Below are shear modulus and volume per atom of 10 crystals of space group Pm. All values were calculated with PET-MAD-S 1.6 in UPET 0.3.1.

| crystal | shear modulus (GPa) | volume per atom (Å³) |
|---|---|---|
| Cd4TeSeS2 | 15 | 28.5 |
| ZnHg3TeSe2S | 15 | 28.3 |
| Al6Sb2AsP3 | 38 | 23.7 |
| Ga10SbAs2P7 | 45 | 21.5 |
| CuAg5Bi2 | 12 | 19.9 |
| NaHfAl4 | 30 | 18.8 |
| LiAg5Sn2 | 23 | 18.5 |
| TiW2MoGe8 | 101 | 15.8 |
| AlGaPN | 65 | 15.2 |
| Y2Sc3InN6 | 61 | 14.9 |

Crystals with a larger volume per atom mostly have a lower shear modulus. The trend fails for Ga10SbAs2P7 against LiAg5Sn2. Volume per atom: 21.5 Å³ and 18.5 Å³. Shear modulus: 45 GPa and 23 GPa. So Ga10SbAs2P7 has the larger volume per atom, yet its shear modulus is higher.